**Point defects in crystals that contain phosphorus, density of states near the Fermi level, distance to the site's neighbours and change in volume per atom**

I ran LDA calculations in VASP for 7 point defects in crystals that contain phosphorus, and the table collects their density of states near the Fermi level, distance to the site's neighbours and change in volume per atom.

| crystal | crystal structure | defect | DOS within 0.4 eV of the Fermi level (states/eV per atom) | mean distance to neighbours (Å) | change in volume (%) |
|---|---|---|---|---|---|
| Ga6AsP2N3 | P31m | 5.56% Zn | 0.1 | 2.163 | −0.64 |
| Mg2SnPCl3 | P4/mmm | S-doped, cell of 28 atoms | 0.1 | 2.740 | 1.36 |
| Zr4As5P3 | Pm | 20% Sb | 0.2 | 2.803 | 3.75 |
| LiAlPI | R3m | Zn-doped, cell of 28 atoms | 0.2 | 2.325 | 1.09 |
| In2Pt10AsP | Pmmm | 10% Ga | 0.3 | 2.797 | 1.13 |
| TaWMo3P5 | P3m1 | 20% Se | 0.5 | 2.573 | 2.57 |
| TiCrP | P-62m | 11.1% As | 0.6 | 2.337 | 1.26 |

On the whole, change in volume per atom rises with distance to the site's neighbours in this table, with some exceptions. In2Pt10AsP with 10% Ga does not fit the trend. Compared with TaWMo3P5 with 20% Se, its distance to the site's neighbours is larger (2.797 Å against 2.573 Å), while its change in volume per atom is smaller (1.13 % against 2.57 %). Change in volume per atom ranges from −0.64 % for Ga6AsP2N3 with 5.56% Zn up to 3.75 % for Zr4As5P3 with 20% Sb.